## Crystals that contain phosphorus: formation energy and estimated Vickers hardness

Below are 12 crystals that contain phosphorus. The formation energy and estimated Vickers hardness shown for them are PBEsol results from the unnamed code.

| crystal | structure | formation energy (eV/atom) | estimated Vickers hardness (GPa) |
|---|---|---|---|
| GaAlP2 | P3m1 | -0.486 | 7.2 |
| Ga3As2P | P3m1 | -0.334 | 7.0 |
| Ga2InP3 | I-4m2 | -0.320 | 6.6 |
| AlGa2In3As2P4 | Cm | -0.288 | 5.6 |
| Ga5AsP3N | R3m | -0.257 | 7.0 |
| Al2In2SbP3 | Amm2 | -0.253 | 5.0 |
| Al2In2SbAsP2 | Pmm2 | -0.252 | 4.9 |
| AlGaSbP | Pmm2 | -0.236 | 5.6 |
| In5AsP4 | I-4 | -0.205 | 4.7 |
| In3AsP2 | P-4m2 | -0.198 | 4.6 |
| AlGa3Sb3P | R3m | -0.155 | 5.0 |
| In6SbP5 | P3m1 | -0.149 | 4.1 |

In the table, GaAlP2 has the highest estimated Vickers hardness. That value is 7.2 GPa. At the other end sits In6SbP5, with 4.1 GPa. Put the estimated Vickers hardness next to the formation energy. Where the estimated Vickers hardness is higher, the formation energy is mostly lower. Not every pair follows this. For AlGaSbP, the estimated Vickers hardness is 5.6 GPa, above the 5.0 GPa of Al2In2SbP3. But the formation energy of AlGaSbP is -0.236 eV/atom, which is higher than the -0.253 eV/atom of Al2In2SbP3. AlGa3Sb3P and In5AsP4 are another case. Compare the estimated Vickers hardness first: 5.0 GPa for AlGa3Sb3P and 4.7 GPa for In5AsP4. So AlGa3Sb3P has the higher estimated Vickers hardness. Now the formation energy: -0.155 eV/atom for AlGa3Sb3P and -0.205 eV/atom for In5AsP4. So the formation energy of AlGa3Sb3P is higher, which goes against the tendency. Take the 7 crystals that contain gallium as one group. Their estimated Vickers hardness averages 6.3 GPa. Everything else averages 4.7 GPa.